### Table of crystals that contain scandium with density and mean nearest-neighbour distance

We calculated the density and mean nearest-neighbour distance of 14 crystals that contain scandium. The method was PBE. The calculations ran in VASP 6.6.1.

| crystal | structure | density (g/cm³) | mean nearest-neighbour distance (Å) |
|---|---|---|---|
| YbScSb4 | Amm2 | 7.65 | 3.096 |
| CsScTeSe | Pmm2 | 3.60 | 2.885 |
| Sc2TiS4Cl2 | I4/mmm | 2.15 | 2.428 |
| LuScN2 | C2/m | 8.24 | 2.287 |
| Sc2Pd3Ru3C2 | P-4m2 | 8.70 | 2.227 |
| Sc2AlIn3N6 | P2/m | 6.39 | 2.220 |
| Sc5VN6 | P-3m1 | 4.54 | 2.210 |
| Sc6Ga2InN9 | P-31m | 5.30 | 2.204 |
| YSc4AlN6 | Cm | 4.50 | 2.190 |
| YScO3 | R32 | 4.53 | 2.164 |
| YScO3 | Pnma | 4.83 | 2.132 |
| ScAl3N4 | Pm-3m | 4.02 | 2.109 |
| LuScTa2O8 | Imm2 | 7.82 | 2.004 |
| ScAl5N6 | P31m | 3.26 | 1.913 |

The highest density in the table belongs to Sc2Pd3Ru3C2, at 8.70 g/cm³. The lowest belongs to Sc2TiS4Cl2, at 2.15 g/cm³. There is no clear link between the density and the mean nearest-neighbour distance in this set.